**A table of bulk modulus, Young's modulus, Poisson's ratio and elastic constant C13 for crystals that contain tellurium**

Here we have 9 crystals that contain tellurium, and for each one the bulk modulus, Young's modulus, Poisson's ratio and elastic constant C13 were calculated with Stillinger-Weber, using LAMMPS.

| crystal | bulk modulus (GPa) | Young's modulus (GPa) | Poisson's ratio | C13 (GPa) |
|---|---|---|---|---|
| Hg4TeS3 (P-4m2) | 59.4 | 52 | 0.35 | 51 |
| Hg4TeS3 (P3m1) | 59.5 | 52 | 0.35 | 45 |
| Hg5Te4S (R3m) | 46.4 | 42 | 0.35 | 33 |
| HgZnTe2 (R3m) | 48.0 | 46 | 0.34 | 33 |
| Cd2HgTe3 (P3m1) | 42.5 | 47 | 0.31 | 28 |
| Cd8TeSe3S4 (P3m1) | 55.6 | 83 | 0.25 | 31 |
| Zn4Te3Se (I-42m) | 64.7 | 68 | 0.32 | 51 |
| Cd3Te2S (P3m1) | 47.6 | 62 | 0.28 | 29 |
| Hg3TeSe2 (P6_3mc) | 47.4 | 44 | 0.34 | 34 |

- The bulk modulus and the elastic constant C13 go the same way on the whole, in that the higher the one, the higher the other, as a rule rather than without fail.
- Compare Cd8TeSe3S4 with Hg3TeSe2. The bulk modulus is higher for Cd8TeSe3S4 (55.6 GPa against 47.4 GPa), but the elastic constant C13 of Cd8TeSe3S4 is lower (31 GPa against 34 GPa).
- Of the crystals here, 3 contain cadmium. Their mean elastic constant C13 is 29 GPa, against 41 GPa for the others.